**Crystals that contain tungsten: formation energy and minimum direct gap**

The formation energy and minimum direct gap of 15 crystals that contain tungsten were calculated with r2SCAN+D3(BJ), using GPAW 26.7.0, and are given in the table. The mean atomic mass is fixed by the formula and is not a result of the runs.

| crystal | structure | formation energy (eV/atom) | minimum direct gap (eV) | mean atomic mass (u) |
|---|---|---|---|---|
| WMoS4 | Pmmn | -1.04 | 1.677 | 68.0 |
| W2Mo2SeS7 | Pm | -1.00 | 1.522 | 71.9 |
| W2SeS3 | Pmn2_1 | -0.91 | 1.629 | 90.5 |
| W2SeS3 | P2_1/m | -0.91 | 1.630 | 90.5 |
| WMo2Se3S3 | Cm | -0.88 | 1.512 | 78.8 |
| WMoTeS3 | Cm | -0.82 | 1.383 | 83.9 |
| WSeS | Pm | -0.81 | 1.355 | 98.3 |
| WSeS | P3m1 | -0.81 | 1.202 | 98.3 |
| WMoSe3S | Cm | -0.78 | 1.480 | 91.5 |
| W2TeS3 | C2/m | -0.76 | 1.497 | 98.6 |
| WMoSe4 | P-3m1 | -0.70 | 1.327 | 99.3 |
| Cu2WS4 | I-42m | -0.58 | 1.945 | 62.7 |
| WMoTe4 | Cm | -0.22 | 1.138 | 131.7 |
| WSe3 | P4/ncc | -0.14 | 0.627 | 105.2 |
| WSe3 | P-42_1m | -0.03 | 0.854 | 105.2 |

Of all entries, Cu2WS4 has the largest minimum direct gap, 1.945 eV, and WSe3 (P4/ncc) the smallest minimum direct gap, 0.627 eV. A higher mean atomic mass generally goes with a smaller minimum direct gap here, though not in every case. One exception: the mean atomic mass of W2SeS3 (P2_1/m) is higher than that of WMo2Se3S3, 90.5 u against 78.8 u, yet its minimum direct gap, 1.630 eV, is larger than 1.512 eV. Minimum direct gap averages 1.530 eV over the 11 crystals that contain sulfur and 0.986 eV over the remaining ones. These results do not tell whether every crystal here can be made, and some exist only on paper.